Computed maximum zone-centre phonon frequency without LO shift, elastic constant C11, elastic constant C12 and formation energy of crystals that contain vanadium

Below are 7 crystals that contain vanadium. For each, the maximum zone-centre phonon frequency without LO shift, elastic constant C11, elastic constant C12 and formation energy were calculated with PBEsol, using VASP 6.6.1.

| crystal | structure | max. phonon at Γ, no LO shift (cm⁻¹) | C11 (GPa) | C12 (GPa) | formation energy (eV/atom) |
|---|---|---|---|---|---|
| LaVO4 | I4_1/amd | 869.05 | 199.3 | 38.72 | -3.123 |
| HfV2CN2 | I4/mmm | 711.58 | 489.9 | 220.70 | -1.028 |
| TaNbVC3 | I4mm | 748.36 | 619.7 | 244.59 | -0.568 |
| VNiP | half-Heusler | 293.82 | 221.6 | 159.01 | -0.355 |
| V2MnCo | P4/mmm | 337.60 | 383.1 | 151.94 | -0.200 |
| V3Sn | Pm-3n | 264.29 | 224.3 | 156.89 | -0.115 |
| V2Ni | antifluorite | 235.23 | 201.4 | 159.11 | 0.491 |

An inverse trend is visible. Crystals with a higher maximum zone-centre phonon frequency without LO shift mostly show a lower formation energy. Compare TaNbVC3 and HfV2CN2. The maximum zone-centre phonon frequency without LO shift of TaNbVC3 is higher, at 748.36 cm⁻¹ against 711.58 cm⁻¹. Yet its formation energy is higher: -0.568 eV/atom against -1.028 eV/atom.